Distance to the site's neighbours and change in volume per atom for a set of calcium-doped crystals

This table gives distance to the site's neighbours and change in volume per atom for 10 calcium-doped crystals. None of these values are measured. They come from MACE-MPA-0 calculations carried out in MACE 0.3.16.

| crystal | crystal structure | defect | mean distance to neighbours (Å) | change in volume (%) |
|---|---|---|---|---|
| SnO2 | P4_2/mnm | Ca-doped, cell of 24 atoms | 2.2599 | 3.825 |
| NaHF2 | R-3m | Ca-doped, cell of 32 atoms | 2.2845 | -1.046 |
| TaC | rock salt | Ca-doped, cell of 54 atoms | 2.3378 | 0.874 |
| NaLaO2 | I4_1/amd | Ca-doped, cell of 32 atoms | 2.3557 | -0.800 |
| LuScB2O6 | R-3 | Ca-doped, cell of 40 atoms | 2.3661 | 2.171 |
| LuF3 | P-3m1 | Ca-doped, +1.2% biaxial strain in the (0001) plane, cell of 36 atoms | 2.3669 | 0.309 |
| Sc2InN3 | I4/mmm | Ca-doped, cell of 30 atoms | 2.4059 | 2.017 |
| MgSe | wurtzite | Ca-doped, cell of 36 atoms | 2.8072 | 1.532 |
| BaPbSeS | R3m | Ca-doped, cell of 28 atoms | 2.9904 | -1.615 |
| ZnTe | wurtzite | Ca-doped, cell of 36 atoms | 2.9943 | 2.247 |

For this set of crystals, the change in volume per atom does not follow the distance to the site's neighbours in any obvious way.